**Table of films with (100) faces: work function and density of states near the Fermi level**

This table covers 8 films with (100) faces. For each, the work function and density of states near the Fermi level were computed with PBEsol. SIESTA was used. Before these calculations, the structures had been relaxed with PBE.

```
crystal        crystal structure                     film  work function (eV)  DOS within 0.2 eV of the Fermi level (states/eV per atom)
PdPtSiGe(100)             Pmn2_1                    7.2 Å               4.649                                                      0.386
WMoN2(100)                  Pnnm                    4.9 Å               4.547                                                      0.412
HfNi2Si2(100)             I4/mmm                    3.8 Å               4.337                                                      0.573
AlAu(100)                      –  13 Å, Al at the surface               4.214                                                      0.274
TaAl3(100)                     –   8 Å, Al at the surface               4.181                                                      0.515
TaRuN(100)                P4/nmm                    7.6 Å               4.075                                                      0.504
TaVN2(100)                  Imm2                    4.3 Å               3.711                                                      1.074
Nb2CN(100)                  Imm2                    4.5 Å               3.602                                                      0.727
```

A tendency is seen between density of states near the Fermi level and work function. Where the density of states near the Fermi level is higher, the work function is mostly smaller. One exception is WMoN2(100) compared with AlAu(100): WMoN2(100) has the higher density of states near the Fermi level of the two (0.412 states/eV per atom against 0.274 states/eV per atom), yet its work function is larger (4.547 eV against 4.214 eV). At the top of the range in work function stands PdPtSiGe(100), with 4.649 eV. At the bottom stands Nb2CN(100), with 3.602 eV. The crystals that contain nitrogen number 4. A mean work function of 3.984 eV is found for them, against 4.345 eV for the rest.